**Point defects in crystals that contain oxygen: computed maximum atomic spin moment and maximum gap near the Fermi level**

For 7 point defects in crystals that contain oxygen, maximum atomic spin moment and maximum gap near the Fermi level were calculated with r2SCAN in the unnamed code. The table sums up what came out.

```
crystal    crystal structure                                      defect  max. spin moment of an atom (μB)  max. gap near the Fermi level (eV)
BeO                 wurtzite  middle pair of P dopants, cell of 32 atoms                             0.324                                 4.0
ZrO2                  P2_1/c                  Mn-doped, cell of 24 atoms                             2.651                                 2.3
HfO2                  Pca2_1                                       25% Y                             0.276                                 4.6
MgZnSn2O6                 R3  Sn vacancy (site 1 of 2), cell of 39 atoms                             0.641                                 1.9
Ta2O5                   C2/c                  Mn-doped, cell of 28 atoms                             1.869                                 1.3
CaAl2O4               P2_1/m                  Ti-doped, cell of 56 atoms                             0.688                                 3.6
Ba2LaRuO6                P-1                   S-doped, cell of 40 atoms                             1.792                                 0.9
```

The maximum gap near the Fermi level is largest for HfO2 with 25% Y, at 4.6 eV, and smallest for S-doped Ba2LaRuO6, at 0.9 eV. In most cases a larger maximum atomic spin moment goes along with a smaller maximum gap near the Fermi level. The trend breaks for Mn-doped ZrO2 and S-doped Ba2LaRuO6. With 2.651 μB against 1.792 μB, the maximum atomic spin moment of Mn-doped ZrO2 is larger, while its maximum gap near the Fermi level of 2.3 eV is larger than the 0.9 eV of S-doped Ba2LaRuO6.